**Work function and mean nearest-neighbour distance across a set of films that contain sulfur**

Using GPAW with LDA, the work function and mean nearest-neighbour distance were calculated for 11 films that contain sulfur. The table below shows what came out.

```
crystal         crystal structure                     film  work function (eV)  mean nearest-neighbour distance (Å)
Nb2S5(010)                   Pmmn                    7.5 Å                5.68                               2.2625
Zn2Pb3S5(001)                   –  15 Å, Zn at the surface                5.65                               2.5804
Pt3Se4S2(010)                  Cm                    5.6 Å                5.65                               2.3661
BeGaAgS3(100)                 P-1                    4.9 Å                5.39                               2.1768
SeS(001)                   P4/mmm                   11.0 Å                5.39                               2.5181
CuS2(001)                    Pa-3                   11.5 Å                5.36                               2.1390
Cd2Pb3S5(001)                   –  15 Å, Cd at the surface                5.27                               2.7214
LiFeS2(10-10)               P-3m1                   11.6 Å                4.97                               2.2523
PdPtSe2S2(001)             P2_1/c                   11.3 Å                4.86                               2.2656
ZrSiS(100)                 P4/nmm                    8.8 Å                4.69                               2.5302
KMo3S3(0001)               P6_3/m                   10.9 Å                4.68                               2.5238
```

The crystal with the largest mean nearest-neighbour distance is Cd2Pb3S5(001) (2.7214 Å), and the one with the smallest mean nearest-neighbour distance is CuS2(001) (2.1390 Å). In this table, the mean nearest-neighbour distance and the work function do not seem to be related in any clear way.